None of the numbers below were measured. The density and lattice parameter a of these 12 crystals of space group P3m1 that contain nitrogen were calculated with r2SCAN+rVV10 in VASP.

```
crystal      density (g/cm³)  a (Å)
AlB5P2N4               2.281   2.87
AlGaPN                 3.819   3.50
Al3GaSbN3              4.521   3.10
AlGaSbN                5.151   3.14
Al4Ga2Sb3N3            5.162   3.12
YGaN2                  5.254   3.53
InB3As2N2              5.317   3.19
InSbAsN                6.037   4.11
In2Sb3As4N3            6.221   3.20
InFeAsN                6.804   2.99
Ta2V3CN4              10.055   2.85
HfNbCN                10.869   3.11
```

Knowing the density of a crystal here tells you little about its lattice parameter a.